### Computed density, mean nearest-neighbour distance and formation energy of crystals that contain silicon

The values in this table are density, mean nearest-neighbour distance and formation energy for 20 crystals that contain silicon, calculated in MACE at the MACE-MPA-0 level.

```
crystal        structure  density (g/cm³)  mean nearest-neighbour distance (Å)  formation energy (eV/atom)
ZnSi2SnO7             C2              4.5                                 1.71                       −2.37
Ti2SiO6               C2              2.3                                 1.72                       −3.09
BaTiSi3O9          P-6c2              3.5                                 1.74                       −3.11
Si2GeSn3O12           P1              3.9                                 1.75                       −2.02
HfSiC2               R3m              7.1                                 1.98                        0.08
Hf3PtSi4              Pm             10.4                                 2.54                       −0.62
ZrSiGeSnO8           I-4              5.7                                 1.80                       −2.43
Si3Sn                 C2              3.9                                 2.43                        0.24
ZrCoSi2Ge2            C2              6.2                                 2.61                       −0.12
Mg3SiO             Pm-3m              2.5                                 2.31                       −1.03
Co3IrSi4              R3              8.7                                 2.34                       −0.61
SiGe              Pmc2_1              3.8                                 2.39                        0.01
Ta3SiGe4           P-43m              7.6                                 2.45                        0.87
HgSiN2              P3m1              8.5                                 1.88                        0.14
Hf4SiGeSn2O16      P-4m2              7.3                                 1.88                       −2.76
SiGe                Iba2              4.2                                 2.40                        0.16
SiGeSn2S8           Imm2              3.7                                 2.34                       −0.14
MoSi                Cmmm              7.2                                 2.48                       −0.07
MnIrSi              Pnma             10.9                                 2.43                       −0.56
SiO2               P2_13              2.1                                 1.62                       −2.98
```

Looking at the mean nearest-neighbour distance, the range runs from 1.62 Å for SiO2 up to 2.61 Å for ZrCoSi2Ge2. In most cases, a crystal whose mean nearest-neighbour distance is larger also has a formation energy that is higher. Hf3PtSi4 goes against this. Its mean nearest-neighbour distance is larger than that of HgSiN2 (2.54 Å against 1.88 Å), yet its formation energy is lower (−0.62 eV/atom against 0.14 eV/atom). It is worth remembering that a calculation of this type cannot say whether a crystal can be made. Some of the ones listed here exist only on paper.